Calculated minimum direct gap and formation energy of crystals of three elements

The table lists 8 crystals of three elements with their minimum direct gap and formation energy. All values were calculated with r2SCAN in the unnamed plane-wave code.

| crystal | minimum direct gap (eV) | formation energy (eV/atom) |
|---|---|---|
| LuAlO3 (R-3c) | 6.039 | -3.5603 |
| SrCa2O3 (Immm) | 3.377 | -2.9285 |
| In2SiF6 (Fm-3m) | 4.085 | -2.7346 |
| GePb3O4 (I4mm) | 2.372 | -1.2137 |
| Bi2SeO2 (I4/mmm) | 1.784 | -1.0467 |
| NaLiSe2 (P6_3/mmc) | 0.867 | -0.9667 |
| Al5As2P3 (Imm2) | 1.674 | -0.6976 |
| Ag5BrCl4 (I4/mmm) | 2.729 | -0.6209 |

The formation energy ranges from -3.5603 eV/atom for LuAlO3 to -0.6209 eV/atom for Ag5BrCl4. A higher formation energy tends to go with a smaller minimum direct gap. The rule does not hold for every pair. Ag5BrCl4 and Bi2SeO2 form an exception. The formation energy of Ag5BrCl4 is -0.6209 eV/atom, against -1.0467 eV/atom for Bi2SeO2. The minimum direct gap of Ag5BrCl4 is 2.729 eV, which is larger than the 1.784 eV of Bi2SeO2.